Table of effective hole mass and volume per atom for crystals that contain aluminium

We calculated the effective hole mass and volume per atom of 9 crystals that contain aluminium with PBE. The calculations were run in the unnamed plane-wave code, and the results are collected in the table below.

| crystal | hole mass (mₑ) | volume per atom (Å³) |
|---|---|---|
| AlGa3In4O12 (R3) | 3.033 | 11.25 |
| AlGaO3 (R32) | 1.570 | 9.40 |
| AlFe2BiO6 (R3) | 1.565 | 11.27 |
| ScAlB2N4 (P-42m) | 1.559 | 9.00 |
| Zn2CrAl3S8 (R-3m) | 1.342 | 18.24 |
| YAlO3 (Imma) | 1.010 | 10.40 |
| Al2AsP (C2) | 0.287 | 22.14 |
| AlInAsP (R3m) | 0.177 | 24.91 |
| AlGa2In2As2P3 (Cm) | 0.138 | 24.04 |

As a rule, crystals with a larger effective hole mass have a smaller volume per atom, though the tendency is not strict. AlGa3In4O12 and ScAlB2N4 show an exception. The effective hole mass is larger for AlGa3In4O12 (3.033 mₑ, against 1.559 mₑ for ScAlB2N4), yet the volume per atom of AlGa3In4O12 is larger: 11.25 Å³ against 9.00 Å³. The volume per atom ranges from 9.00 Å³ for ScAlB2N4 to 24.91 Å³ for AlInAsP. For the 3 crystals that contain phosphorus, the mean volume per atom comes to 23.70 Å³. The remaining crystals give a mean of 11.59 Å³.